For 9 elemental crystals, Drude plasma energy, Fermi velocity, density of states near the Fermi level and product of resistivity and mean free path were calculated with AM05 in Elk 10.4.9 and are tabulated below. The geometries come from an earlier PBEsol relaxation.

<table>
<tr><th>crystal</th><th>Drude plasma energy (eV)</th><th>mean Fermi velocity (×10⁵ m/s)</th><th>DOS within 0.2 eV of the Fermi level (states/eV per atom)</th><th>resistivity × mean free path (×10⁻¹⁶ Ω m²)</th></tr>
<tr><td>Sr (bcc)</td><td>2.5</td><td>2.9</td><td>1.2</td><td>31.072</td></tr>
<tr><td>Ba (bcc)</td><td>3.1</td><td>3.7</td><td>1.2</td><td>22.551</td></tr>
<tr><td>Na (fcc)</td><td>6.0</td><td>10.6</td><td>0.5</td><td>13.968</td></tr>
<tr><td>Ca (fcc)</td><td>4.1</td><td>3.7</td><td>1.3</td><td>11.932</td></tr>
<tr><td>Au (fcc)</td><td>8.9</td><td>13.4</td><td>0.3</td><td>8.362</td></tr>
<tr><td>In (I4/mmm)</td><td>10.8</td><td>15.2</td><td>0.4</td><td>6.921</td></tr>
<tr><td>Cu (fcc)</td><td>9.1</td><td>10.9</td><td>0.3</td><td>6.530</td></tr>
<tr><td>Mo (bcc)</td><td>8.8</td><td>8.1</td><td>0.6</td><td>5.900</td></tr>
<tr><td>Ta (bcc)</td><td>9.1</td><td>6.1</td><td>1.3</td><td>4.143</td></tr>
</table>

- Crystals whose Drude plasma energy is higher tend to have a smaller product of resistivity and mean free path.
- Compared with Mo, In has a higher Drude plasma energy (10.8 eV, 8.8 eV) and still a larger product of resistivity and mean free path (6.921 ×10⁻¹⁶ Ω m², 5.900 ×10⁻¹⁶ Ω m²).
- The product of resistivity and mean free path spans from 4.143 ×10⁻¹⁶ Ω m² for Ta to 31.072 ×10⁻¹⁶ Ω m² for Sr.